A table of effective electron mass and minimum direct gap for crystals of four elements

Each of the 18 crystals of four elements in this table has its effective electron mass and minimum direct gap from a PBE calculation run in GPAW. The atomic positions and cell shapes were taken from r2SCAN relaxations done beforehand.

```
crystal	electron mass (mₑ)	minimum direct gap (eV)
Pb6TeSe3S2 (P2)	0.2	0.515
AlGa3P2N2 (Cm)	0.1	0.527
MgCd2HgS4 (P3m1)	0.1	0.802
Li2HgSiTe4 (I-42m)	0.1	0.901
MgZn4CdO6 (P2/m)	0.2	1.091
Zn4CdSe4S (Imm2)	0.1	1.237
AlB2PN2 (I-4m2)	0.4	1.318
CsKNb2O6 (P4/mmm)	0.4	1.490
AlCdS2Cl (P2/m)	0.3	1.551
MgBeCd2S4 (P3m1)	0.2	1.730
BaSrTi2O6 (P4/mmm)	0.6	1.923
SrZrAl2O6 (P4/mmm)	0.6	2.334
LaLuAl2O6 (Pm)	0.5	2.361
CaZrAl2O6 (P4/mmm)	0.6	2.438
MgZrAl2O6 (P4/mmm)	0.7	2.671
Ba2TiSnO6 (P4/mmm)	0.4	2.903
SnPbCl2F2 (P4mm)	0.4	3.098
Cs2NaYCl6 (Fm-3m)	1.5	5.088
```

The largest minimum direct gap in the table belongs to Cs2NaYCl6, at 5.088 eV, and the smallest minimum direct gap to Pb6TeSe3S2, at 0.515 eV. In most rows, effective electron mass and minimum direct gap move together: a larger effective electron mass usually comes with a larger minimum direct gap.

One pair that goes against it is BaSrTi2O6 and Ba2TiSnO6. Although BaSrTi2O6 has the larger effective electron mass, 0.6 mₑ compared with 0.4 mₑ, its minimum direct gap of 1.923 eV is smaller than the 2.903 eV of Ba2TiSnO6. The 3 crystals that contain chlorine have a mean minimum direct gap of 3.246 eV, against 1.616 eV for the rest.